### Calculated work function and density of states near the Fermi level of films with (110) faces that contain germanium

For 7 films with (110) faces that contain germanium, the work function and density of states near the Fermi level were calculated with PBE using SIESTA 5.4.2, and the results are collected in the following table. Before these calculations, all structures were relaxed with PBEsol.

\begin{tabular}{lrrrr}
\hline
crystal & crystal structure & film & work function (eV) & DOS within 0.2 eV of the Fermi level (states/eV per atom) \\
\hline
LiPd2Ge(110) & Heusler & 8.5 Å & 4.04 & 0.385 \\
WSiGe(110) & I4mm & 6.9 Å & 4.21 & 0.641 \\
ZnCoRuGe(110) & F-43m & 8.2 Å & 4.45 & 0.910 \\
WMoGe4(110) & Cmme & 8.1 Å & 4.49 & 0.505 \\
Ti2Si3Ge(110) & C222\_1 & 6.0 Å & 4.50 & 0.778 \\
Ni2SiGe(110) & Pmm2 & 9.0 Å & 4.51 & 0.271 \\
FeCo2Ge(110) & Heusler & 8.0 Å & 4.54 & 0.521 \\
\hline
\end{tabular}

As far as this table shows, the density of states near the Fermi level cannot be told from the work function.